**Density of states near the Fermi level and change in volume per atom of point defects in crystals that contain indium**

This table covers 6 point defects in crystals that contain indium. For each crystal it gives density of states near the Fermi level and change in volume per atom. The values come from optB88-vdW calculations run in CP2K 2026.2.

```
crystal   crystal structure                                           defect  DOS within 0.4 eV of the Fermi level (states/eV per atom)  change in volume (%)
ZrInFeCo              F-43m                                           25% Ta                                                       0.75                -1.531
InAu2Bi               P-6m2                                           25% Ag                                                       0.38                -1.330
Nb6AlIn                Pm-3                                         8.33% Ta                                                       1.25                -0.147
CaIn2Si2               P4mm                                         16.7% La                                                       0.24                 0.556
In3Pd2                P-3m1                                         11.1% Pb                                                       0.31                 3.233
LiInO                P4/mmm  25% Mg, −1.5% biaxial strain in the (001) plane                                                       0.15                 5.081
```

Of all crystals in the table, LiInO with 25% Mg has the largest change in volume per atom, with 5.081 %. ZrInFeCo with 25% Ta has the smallest, with -1.531 %. In this table, a higher density of states near the Fermi level tends to go with a smaller change in volume per atom. The tendency has exceptions. The tendency does not hold for every pair. For Nb6AlIn with 8.33% Ta, the density of states near the Fermi level is higher than for ZrInFeCo with 25% Ta (1.25 states/eV per atom and 0.75 states/eV per atom), but the change in volume per atom is larger (-0.147 % and -1.531 %).